Calculations with revPBE in GPAW gave the minimum direct gaps of 18 crystals of four elements, which are listed here. Prior to these calculations, the structures were relaxed with LDA. The mean atomic mass in the table is taken from the chemical formula, not from the calculations.

| crystal | mean atomic mass (u) | minimum direct gap (eV) |
|---|---|---|
| Bi5SbTe5Se4 (Cm) | 141.37 | 0.21 |
| Mg3Cd4HgTe8 (Pm) | 109.00 | 1.13 |
| Sc5SbTe5Se4 (Cm) | 86.69 | 0.40 |
| Mg3Cd4HgSe8 (Pm) | 84.68 | 1.08 |
| ZnCdHgS3 (Imm2) | 79.09 | 0.92 |
| K5AuBiP (P6_3mc) | 79.05 | 0.72 |
| Na2Ag2TeSe (P4mm) | 78.05 | 0.31 |
| ZnCd2SeS2 (Cm) | 72.22 | 1.28 |
| Na2Cu2TeSe (P4mm) | 63.27 | 0.48 |
| K5AuAsP (P6_3mc) | 62.29 | 0.87 |
| Mg3Cd4HgS8 (Pm) | 61.23 | 1.60 |
| SrCaHf2O6 (Imm2) | 58.07 | 4.15 |
| HfSiN2O (Cc) | 50.12 | 4.00 |
| SrCaSn2O6 (Imm2) | 46.11 | 2.46 |
| Na2Li2TeSe (P4mm) | 44.41 | 2.32 |
| Ca2TaAlO6 (I4/m) | 38.41 | 4.22 |
| ZrTiMn2O6 (R3) | 34.50 | 1.26 |
| SiGeN2O (Cc) | 28.95 | 4.17 |

The minimum direct gap ranges from 0.21 eV for Bi5SbTe5Se4 to 4.22 eV for Ca2TaAlO6. The minimum direct gap is mostly smaller where the mean atomic mass is higher, though not in every case. Mg3Cd4HgTe8 and Na2Ag2TeSe run against this tendency: Mg3Cd4HgTe8 has the higher mean atomic mass (109.00 u against 78.05 u), yet its minimum direct gap is larger (1.13 eV against 0.31 eV). In the series Mg3Cd4HgS8 1.60 eV, Mg3Cd4HgSe8 1.08 eV, Mg3Cd4HgTe8 1.13 eV, one element is replaced by the next one down its group, but the minimum direct gap neither rises nor falls throughout. Calculations of this kind say nothing about whether each of these crystals can be prepared. Several are hypothetical.